**A table of mean nearest-neighbour distance, phonon-limited electron mobility at 300 K, elastic constant C44 and basal-plane phonon-limited hole mobility at 300 K for crystals that contain scandium**

We calculated the mean nearest-neighbour distance, phonon-limited electron mobility at 300 K, elastic constant C44 and basal-plane phonon-limited hole mobility at 300 K for 9 crystals that contain scandium and collected the results in the table below. The method was PBEsol, and the program was Quantum ESPRESSO. The mobility also draws on other calculations: HSE06 bands from VASP, and GGA electron–phonon couplings from Quantum ESPRESSO.

| crystal | structure | mean nearest-neighbour distance (Å) | electron mobility at 300 K (cm²/(V s)) | C44 (GPa) | basal-plane phonon-limited hole mobility at 300 K (cm²/(V s)) |
|---|---|---|---|---|---|
| Sc2GaN3 | I4/mmm | 2.1517 | 235 | 155.7 | 200.3 |
| ScAl2GaN4 | R-3m | 2.0824 | 203 | 147.4 | 34.1 |
| ScAl2GaN4 | R3m | 2.0825 | 160 | 135.7 | 36.1 |
| ScAl2InN4 | R-3m | 2.1235 | 212 | 132.9 | 48.3 |
| YScAl2N4 | R-3m | 2.1641 | 372 | 123.2 | 161.3 |
| Sc2AlInN4 | R3m | 2.1841 | 227 | 120.8 | 68.7 |
| Y2ScGaN4 | R-3m | 2.2759 | 322 | 85.4 | 74.3 |
| YScGaN3 | P3m1 | 2.2374 | 303 | 79.7 | 64.6 |
| Sc4C3 | R-3m | 2.1774 | 54 | 54.1 | 80.4 |

- The mean nearest-neighbour distance and the elastic constant C44 tended to move in opposite directions. Crystals whose mean nearest-neighbour distance was larger mostly had an elastic constant C44 that was lower.
- The trend did not hold for every pair. Sc2GaN3 had the larger mean nearest-neighbour distance (2.1517 Å against 2.0825 Å), yet its elastic constant C44 (155.7 GPa) was higher than that of ScAl2GaN4 (R3m) (135.7 GPa).
- Y2ScGaN4 was also an exception: its mean nearest-neighbour distance was larger than that of Sc4C3 (2.2759 Å against 2.1774 Å), yet its elastic constant C44 was higher (85.4 GPa against 54.1 GPa).
- The highest elastic constant C44 in the table belonged to Sc2GaN3, with 155.7 GPa, and the lowest to Sc4C3, with 54.1 GPa.